Computed density of states near the Fermi level and substitution energy of point defects in crystals that contain nitrogen

Below are density of states near the Fermi level and substitution energy of 11 point defects in crystals that contain nitrogen, calculated with r2SCAN using VASP.

| crystal | crystal structure | defect | DOS within 0.4 eV of the Fermi level (states/eV per atom) | substitution energy (eV) |
|---|---|---|---|---|
| Ba3LiN | P6_3/mmc | Al-doped, cell of 30 atoms | 0.72 | −0.1 |
| Nb2CN | P-6m2 | Cl-doped, cell of 48 atoms | 0.43 | 0.4 |
| HfTi3N4 | Cmmm | Zr-doped, cell of 32 atoms | 0.40 | 0.2 |
| HfTiN2 | P4/mmm | Sn-doped, cell of 32 atoms | 0.37 | 6.5 |
| Zr2Ti2CN3 | R-3m | H-doped, cell of 32 atoms | 0.32 | 2.6 |
| ZrN | rock salt | Ag-doped, cell of 54 atoms | 0.29 | 5.0 |
| ZrHfCN | R3m | Ti-doped, cell of 28 atoms | 0.24 | 0.4 |
| ScTaN2 | P6_3/mmc | O-doped, cell of 32 atoms | 0.22 | −0.8 |
| Hf2CN | C2/m | Mo-doped, cell of 32 atoms | 0.20 | 3.0 |
| Nb4WCN4 | P3m1 | S-doped, cell of 40 atoms | 0.16 | −0.1 |
| TaN | WC type | P-doped, cell of 36 atoms | 0.04 | 3.1 |

The density of states near the Fermi level and the substitution energy of these crystals vary independently, as far as the table shows. The highest density of states near the Fermi level in the table belongs to Al-doped Ba3LiN, at 0.72 states/eV per atom, and the lowest to P-doped TaN, at 0.04 states/eV per atom.

Defect energies here are for neutral defects, with atoms exchanged with the pure elements.